Results on change in volume per atom and density of states near the Fermi level for sodium-doped crystals

The table below lists change in volume per atom and density of states near the Fermi level for 11 sodium-doped crystals, all calculated at the PBE level with the unnamed plane-wave code.

| crystal | crystal structure | defect | change in volume (%) | DOS within 0.4 eV of the Fermi level (states/eV per atom) |
|---|---|---|---|---|
| SrGe2PbO6 | P4/mmm | Na-doped, cell of 40 atoms | -0.863 | 0.13 |
| ZrHfCN | R3m | Na-doped, cell of 28 atoms | 0.557 | 0.19 |
| Zr3Ta2C5 | R-3m | Na-doped, cell of 30 atoms | 0.194 | 0.21 |
| HfTiCN | R3m | Na-doped, cell of 28 atoms | -0.052 | 0.23 |
| ZrHf3C4 | Pmmm | Na-doped, cell of 32 atoms | 0.518 | 0.26 |
| TiAl3 | I4/mmm | Na-doped, cell of 32 atoms | 1.811 | 0.36 |
| HfMoC2 | P-3m1 | Na-doped, cell of 36 atoms | -0.414 | 0.39 |
| Zr2HfTiSi4 | Pm | Na-doped, cell of 32 atoms | 0.541 | 0.40 |
| ZrTi3Si4 | Pm | Na-doped, −2.4% biaxial strain in the (100) plane, cell of 32 atoms | 0.345 | 0.44 |
| ZrHf | WC type | Na-doped, cell of 36 atoms | -0.007 | 1.00 |
| BaSr | CsCl type | Na-doped, cell of 32 atoms | -1.086 | 1.48 |

Among these crystals, Na-doped TiAl3 has the largest change in volume per atom (1.811 %) and Na-doped BaSr the smallest (-1.086 %). As far as this table goes, knowing the change in volume per atom says little about the density of states near the Fermi level. For the rest of the table the mean change in volume per atom is -0.157 %, whereas the 4 crystals that contain titanium average 0.661 %.